The table below lists the band gap and electron affinity of 17 films with (110) faces, calculated with r2SCAN in the unnamed code.

```
crystal        crystal structure                     film  band gap (eV)  electron affinity (eV)
ZnCdO2(110)                    –   9 Å, Cd at the surface            0.4                     4.5
Mg2Ge(110)          antifluorite                    9.0 Å            0.6                     3.3
BeSnAs2(110)               I-42d                    7.9 Å            0.7                     4.5
InSb(110)            zinc blende                   11.6 Å            0.8                     3.9
AlGaInP3(110)             C222_1                   15.9 Å            0.9                     4.3
SnSeS(110)                     –    8 Å, S at the surface            1.0                     5.0
InAgSe2(110)               I-42d                   10.9 Å            1.3                     4.6
MgVO3(110)                  Cmcm                   18.6 Å            1.4                     3.1
ThBaTe4(110)                C2/m                    5.7 Å            1.4                     4.0
In2AsP(110)                I-42d                    8.6 Å            1.4                     3.9
MgO(110)               rock salt                    4.5 Å            1.9                     2.7
La2SeNF(110)                C2/m                   11.4 Å            2.3                     2.3
NaH(110)               rock salt                    6.8 Å            3.5                     0.9
Cs2YAgF6(110)              Fm-3m                    6.6 Å            3.6                     2.8
K3Na2Cl5(110)                  –  11 Å, Na at the surface            4.7                     1.9
SiGeO4(110)               C222_1                    5.0 Å            5.1                     3.7
KCl(110)               rock salt                   15.8 Å            5.2                     0.9
```

Taking the 4 crystals that contain indium as a group gives a mean electron affinity of 4.2 eV, compared with 3.0 eV for the rest of the table. A larger electron affinity generally goes together with a smaller band gap in this table. Comparing InAgSe2(110) with Mg2Ge(110) gives a counterexample. The electron affinity is larger for InAgSe2(110) (4.6 eV against 3.3 eV), while the band gap is larger (1.3 eV against 0.6 eV). Likewise, SiGeO4(110) does not follow the tendency when set beside MgO(110). Its electron affinity is larger (3.7 eV against 2.7 eV for MgO(110)), and yet its band gap (5.1 eV) is larger than that of MgO(110) (1.9 eV).